Each of the 7 crystals that contain cadmium in the table was calculated with MACE-MPA-0 in MACE 0.3.16, and the table gives the resulting longitudinal speed of sound and Debye temperature.

```
crystal,structure,longitudinal speed of sound (km/s),elastic Debye temperature (K)
MnCd3S4,Pmm2,4.1,213
K4ZnCd3O6,P1,4.2,270
Cd3Hg2Te5,R3m,2.9,144
Zn4CdTeS4,R3m,4.3,257
ZnCd3S4,P-43m,4.2,229
CdCuGeO4,Pmc2_1,4.9,358
Ba3CdO4,Pm-3m,4.3,294
```

There is a general tendency for a higher longitudinal speed of sound to go with a higher Debye temperature. A departure from this pattern is seen for Zn4CdTeS4 and K4ZnCd3O6. Their longitudinal speeds of sound are 4.3 km/s and 4.2 km/s, so Zn4CdTeS4 has the higher longitudinal speed of sound, but the Debye temperatures are 257 K and 270 K, so the Debye temperature of Zn4CdTeS4 is lower. The highest longitudinal speed of sound in the table belongs to CdCuGeO4 (4.9 km/s), the lowest to Cd3Hg2Te5 (2.9 km/s).